### Crystals of four elements, effective electron mass, effective hole mass and formation energy from calculation

Calculations with WC in GPAW give the effective electron mass, effective hole mass and formation energy of the 12 crystals of four elements shown in the table.

```
crystal               electron mass (mₑ)  hole mass (mₑ)  formation energy (eV/atom)
ScGa2InO6 (P-3m1)                   0.29            2.18                      -2.257
ScGa2InO6 (P-6m2)                   0.34            2.62                      -2.257
ScGaIn2O6 (R3)                      0.27            1.58                      -2.163
ScAlGa2N4 (P3m1)                    0.24            0.57                      -1.011
LiGaSeS (I2_12_12_1)                0.27            0.51                      -0.955
NaCNO (R3m)                         0.66            2.53                      -0.951
Be3CdSe3S (R3m)                     0.87            0.46                      -0.732
MgHgTeSe (P3m1)                     0.05            0.12                      -0.616
BaLiPdH3 (P6_3/mmc)                 0.38            0.44                      -0.489
CdCu2SiSe4 (I-42m)                  0.05            0.15                      -0.364
GaPSe2S2 (C2)                       0.62            0.60                      -0.336
GaCu2BSe4 (I-4)                     0.10            0.37                      -0.289
```

The formation energy of LiGaSeS (-0.955 eV/atom) is close to that of NaCNO (-0.951 eV/atom), while the effective hole mass is 0.51 mₑ and 2.53 mₑ respectively. Crystals with a higher formation energy generally have a smaller effective hole mass. The tendency does not hold for GaPSe2S2 and Be3CdSe3S: the formation energy of GaPSe2S2 is higher (-0.336 eV/atom against -0.732 eV/atom), while its effective hole mass is larger (0.60 mₑ against 0.46 mₑ).